### Point defects in crystals that contain phosphorus: maximum shift of a host atom, defect formation energy and outward shift of the neighbours

The table below lists the maximum shift of a host atom, defect formation energy and outward shift of the neighbours of 8 point defects in crystals that contain phosphorus, all calculated at the PBEsol level with the unnamed code.

```
crystal     crystal structure                                                                               defect  max. shift of a host atom (Å)  defect formation energy (eV)  mean outward shift of neighbours (Å)
In4As2PN                  R3m                                           As vacancy (site 1 of 2), cell of 31 atoms                          0.322                           1.6                                -0.192
Ga2In6As7P                 Pm                                    As-on-In antisite (site 4 of 6), cell of 32 atoms                          0.132                           1.7                                -0.024
GaIn2P3                  P3m1                                            P vacancy (site 6 of 6), cell of 35 atoms                          0.609                           3.2                                -0.081
In6As5P                    Cm                                           In vacancy (site 3 of 6), cell of 35 atoms                          0.437                           3.2                                -0.416
Ga6AsP5                  P3m1                                            P vacancy (site 2 of 5), cell of 35 atoms                          0.327                           3.4                                -0.224
AlGa3In2P6               P3m1                                     In-on-P antisite (site 5 of 6), cell of 36 atoms                          0.247                           3.6                                 0.222
Al2In2AsP3                 Cm  In vacancy (site 2 of 2), +0.5% biaxial strain in the (001) plane, cell of 47 atoms                          0.384                           4.3                                -0.207
RuP4                      P-1                                     Ru-on-P antisite (site 1 of 6), cell of 30 atoms                          0.267                           5.2                                 0.013
```

The extremes of defect formation energy are found in the Ru-on-P antisite in RuP4 (5.2 eV) and the As vacancy in In4As2PN (1.6 eV). No evident connection between the outward shift of the neighbours and the defect formation energy emerges from these values. Those crystals that contain arsenic, 5 in number, average 2.8 eV in defect formation energy, whereas the rest average 4.0 eV. Each defect is treated as neutral, with its energy referred to the pure elements as the source or sink of atoms.